Crystals of space group F-43m: calculated net spin moment per atom and density

This table records the calculated net spin moment per atom and density for 12 crystals of space group F-43m. All calculations were done with PBEsol in the unnamed code.

```json
[
  {"crystal": "NiCu2Pt", "net moment per atom (μB)": 0.1, "density (g/cm³)": 12.981},
  {"crystal": "MnInAgPd", "net moment per atom (μB)": 1.0, "density (g/cm³)": 9.749},
  {"crystal": "EuHfAgWO6", "net moment per atom (μB)": 0.7, "density (g/cm³)": 9.353},
  {"crystal": "Ta4FeTe4Se4", "net moment per atom (μB)": 0.3, "density (g/cm³)": 8.532},
  {"crystal": "Fe2CoSi", "net moment per atom (μB)": 1.2, "density (g/cm³)": 7.792},
  {"crystal": "MnAlFeCo", "net moment per atom (μB)": 0.8, "density (g/cm³)": 7.388},
  {"crystal": "MnAlFeNi", "net moment per atom (μB)": 1.0, "density (g/cm³)": 7.196},
  {"crystal": "Cr4InAuTe8", "net moment per atom (μB)": 0.8, "density (g/cm³)": 6.888},
  {"crystal": "Cr4GaSe8", "net moment per atom (μB)": 0.1, "density (g/cm³)": 6.437},
  {"crystal": "Cr4InAuSe8", "net moment per atom (μB)": 0.9, "density (g/cm³)": 6.387},
  {"crystal": "Cr4InAgSe8", "net moment per atom (μB)": 0.9, "density (g/cm³)": 5.859},
  {"crystal": "CaNdMg4", "net moment per atom (μB)": 0.7, "density (g/cm³)": 2.847}
]
```

The density ranged from 2.847 g/cm³ for CaNdMg4 to 12.981 g/cm³ for NiCu2Pt, so these two crystals had the lowest and the highest density in the set. The values did not reveal any clear link between the net spin moment per atom and the density.